# Current results on maximum gap near the Fermi level and maximum atomic spin moment for point defects in crystals that contain silicon

So far I have finished 7 point defects in crystals that contain silicon. The table shows their maximum gap near the Fermi level and maximum atomic spin moment, all calculated with PBEsol in CP2K. All structures were relaxed beforehand with HSE06, and I kept them fixed for the calculations reported here.

```json
[
  {"crystal": "BaSi2", "crystal structure": "Pnma", "defect": "Fe-doped, cell of 48 atoms", "max. gap near the Fermi level (eV)": 0.3, "max. spin moment of an atom (μB)": 3.311},
  {"crystal": "ZnCu2SiS4", "crystal structure": "Pmn2_1", "defect": "In-doped, cell of 32 atoms", "max. gap near the Fermi level (eV)": 0.4, "max. spin moment of an atom (μB)": 0.405},
  {"crystal": "MgSiO3", "crystal structure": "C2/c", "defect": "B-doped, cell of 40 atoms", "max. gap near the Fermi level (eV)": 4.3, "max. spin moment of an atom (μB)": 0.742},
  {"crystal": "ZrSiO4", "crystal structure": "I4_1/amd", "defect": "B-doped, cell of 48 atoms", "max. gap near the Fermi level (eV)": 4.2, "max. spin moment of an atom (μB)": 0.238},
  {"crystal": "SiN2", "crystal structure": "Pa-3", "defect": "Rh-doped, cell of 48 atoms", "max. gap near the Fermi level (eV)": 3.6, "max. spin moment of an atom (μB)": 0.463},
  {"crystal": "SiO2", "crystal structure": "P3_221", "defect": "Mg-doped, cell of 27 atoms", "max. gap near the Fermi level (eV)": 4.6, "max. spin moment of an atom (μB)": 0.481},
  {"crystal": "Si3N4", "crystal structure": "P6_3/m", "defect": "Au-doped, cell of 42 atoms", "max. gap near the Fermi level (eV)": 2.6, "max. spin moment of an atom (μB)": 0.274}
]
```

The maximum gap near the Fermi level ranges from 0.3 eV for Fe-doped BaSi2 to 4.6 eV for Mg-doped SiO2. I looked for a trend between maximum gap near the Fermi level and maximum atomic spin moment but found none that is clear in these data. The mean maximum gap near the Fermi level differs between the two groups, at 4.4 eV for the 3 crystals that contain oxygen and 1.7 eV for all others.